Mean nearest-neighbour distance and work function in films that contain germanium

The mean nearest-neighbour distance and work function shown here were calculated for 15 films that contain germanium with CP2K 2026.2 at the PBE level.

| crystal | crystal structure | film | mean nearest-neighbour distance (Å) | work function (eV) |
|---|---|---|---|---|
| Si2GeC(11-20) | P3m1 | 5.2 Å | 1.999 | 4.81 |
| Ti2Si2GeC(010) | – | 9 Å, C at the surface | 2.042 | 3.25 |
| Ni2SiGe(010) | Pmc2_1 | 11.3 Å | 2.309 | 4.36 |
| AlNi4Ge3(001) | – | 12 Å, Al at the surface | 2.352 | 3.79 |
| NiPdSiGe(010) | Pmc2_1 | 11.9 Å | 2.384 | 4.18 |
| NiPtGe2(100) | Pmn2_1 | 5.4 Å | 2.411 | 4.63 |
| NiRuGe2(100) | P2_1 | 4.8 Å | 2.429 | 4.59 |
| Pt2SiGe(010) | P2_1/m | 5.5 Å | 2.437 | 4.71 |
| PtGe(001) | Pnma | 9.2 Å | 2.517 | 4.66 |
| PdPtGe2(010) | Pmn2_1 | 11.6 Å | 2.531 | 4.35 |
| WMoSi2Ge2(010) | Amm2 | 4.6 Å | 2.546 | 4.61 |
| HfTiSi3Ge(100) | – | 9 Å, Ge at the surface | 2.578 | 4.09 |
| Ta2W5Si5Ge3(110) | – | 12 Å, Ta at the surface | 2.582 | 4.61 |
| LaPtGe(110) | I4_1md | 7.6 Å | 2.688 | 3.49 |
| Lu2Hf3Ge10(001) | – | 9 Å, Lu at the surface | 2.705 | 3.55 |

No consistent trend connects the work functions to the mean nearest-neighbour distances in this set. No crystal in the table exceeds the work function of Si2GeC(11-20), 4.81 eV, and none falls below that of Ti2Si2GeC(010), 3.25 eV.